**Crystals of space group P4/mmm that contain selenium: calculated volume per atom and maximum zone-centre phonon frequency without LO shift**

For 11 crystals of space group P4/mmm that contain selenium, the volume per atom and maximum zone-centre phonon frequency without LO shift were calculated with PBE using the unnamed code, and the results are given below. Values of mean atomic mass follow from each formula and are not outputs of the calculations.

| crystal | mean atomic mass (u) | volume per atom (Å³) | max. phonon at Γ, no LO shift (cm⁻¹) |
|---|---|---|---|
| Sn2SeS | 87.11 | 26.49 | 91.6 |
| SnPb3Te3Se | 150.26 | 33.52 | 111.9 |
| In2TeSe | 109.05 | 28.63 | 124.8 |
| GaInSe2 | 85.62 | 23.79 | 140.8 |
| GaAgTeSe | 96.04 | 23.30 | 148.6 |
| SrEuSe2 | 99.38 | 29.98 | 150.5 |
| MgZnSe2 | 61.91 | 20.16 | 214.9 |
| CaZr2SnSe6 | 81.51 | 28.45 | 253.5 |
| BaSnSeO2 | 73.40 | 20.00 | 359.1 |
| Sr6SeCN2 | 64.47 | 25.79 | 437.3 |
| Li2ZnSeO | 34.85 | 12.87 | 484.4 |

The largest volume per atom in the table belongs to SnPb3Te3Se (33.52 Å³), the smallest to Li2ZnSeO (12.87 Å³). As a tendency, the mean atomic mass grows with the volume per atom across these crystals.

Against this tendency, CaZr2SnSe6 combines a larger volume per atom than GaAgTeSe (28.45 Å³ against 23.30 Å³) with a mean atomic mass that is lower (81.51 u against 96.04 u). A mean volume per atom of 28.48 Å³ holds for the 3 crystals that contain tellurium, and a mean of 23.44 Å³ for all others.